Calculated work function and density of states near the Fermi level of single layers

The work function and density of states near the Fermi level of 9 single layers appear in the table that follows. They come from calculations with MS2, carried out in GPAW 26.7.0. Before these calculations were made, each structure was relaxed using PBE+D3(BJ).

| crystal | work function (eV) | DOS within 0.2 eV of the Fermi level (states/eV per atom) |
|---|---|---|
| NbSe2 | 5.644 | 0.86 |
| NbS2 | 6.171 | 0.85 |
| ReMoS4 | 4.638 | 0.49 |
| ReWS4 | 4.462 | 0.48 |
| Hf3TaSe5S3 | 5.199 | 0.29 |
| TiSe2 | 5.357 | 0.26 |
| TiSeS | 5.443 | 0.20 |
| VSn2Se4S2 | 5.778 | 0.19 |
| TiSnSe2S2 | 5.921 | 0.17 |

No clear tendency links the work functions to the densities of states near the Fermi level of these crystals. Of all the crystals listed, NbS2 has the largest work function (6.171 eV) and ReWS4 the smallest (4.462 eV).